**Table of formation energy and volume per atom for crystals of three elements**

Calculations with optB88-vdW in VASP 6.6.1 gave the formation energy and volume per atom of 7 crystals of three elements. The table shows the results.

| crystal | structure | formation energy (eV/atom) | volume per atom (Å³) |
|---|---|---|---|
| TaNbW2 | C2/c | -0.058 | 16.94 |
| GeBi2Te4 | R3m | -0.182 | 34.15 |
| LiAl2Ni | Heusler | -0.495 | 12.73 |
| CoNiS3 | R-3 | -0.526 | 14.65 |
| LiPt2Sn | Heusler | -0.600 | 16.09 |
| InAlN2 | Cm | -0.779 | 13.07 |
| HfNb2N3 | I4/mmm | -1.411 | 11.36 |

The volume per atom tends to follow the formation energy. When the formation energy is higher, the volume per atom is mostly larger. LiAl2Ni and LiPt2Sn break the pattern. The formation energy is -0.495 eV/atom for LiAl2Ni and -0.600 eV/atom for LiPt2Sn. The volume per atom is 12.73 Å³ for LiAl2Ni and 16.09 Å³ for LiPt2Sn, so that of LiAl2Ni is smaller. In this table, the volume per atom of GeBi2Te4 is the largest, at 34.15 Å³. That of HfNb2N3 is the smallest, at 11.36 Å³.